Listed in the table are the band gaps of 14 crystals that contain selenium, computed with HSEsol using the VASP code. Keep in mind that a different method, PBE, was used to relax the crystal structures before these calculations were done. The mean atomic mass in the table is not a calculated result. It follows directly from the chemical formula.

```
crystal     structure  band gap (eV)  mean atomic mass (u)
CdPbTeSe          R3m            0.6                   132
CdHgTeSe         P3m1            0.2                   130
NbTl3Se4        I-43m            2.8                   128
WSe3           P6/mmm            0.0                   105
TaSe4          P4/mcc            0.0                    99
Ag2SeBr6        Fm-3m            2.1                    86
Rb2SeBr6       I4/mmm            2.6                    81
Zn4CdSe5        I-4m2            1.9                    77
Zn2SeS          P-4m2            2.5                    60
Sc3CuSe2S3      P-62m            2.3                    50
Mg2Zn2SeS3       P3m1            2.8                    44
Mg2SeS           P3m1            3.5                    40
Li3PSe2S2        Fmm2            3.2                    34
NaH6SeO6F          R3            5.1                    15
```

The 3 crystals that contain cadmium have a mean band gap of 0.9 eV, while the rest average 2.4 eV. If you sort the table by band gap, you will find that a larger band gap generally means a lower mean atomic mass. Look at NbTl3Se4 and Zn4CdSe5 to see that the rule is not strict: NbTl3Se4 has a larger band gap (2.8 eV against 1.9 eV), but a higher mean atomic mass (128 u against 77 u).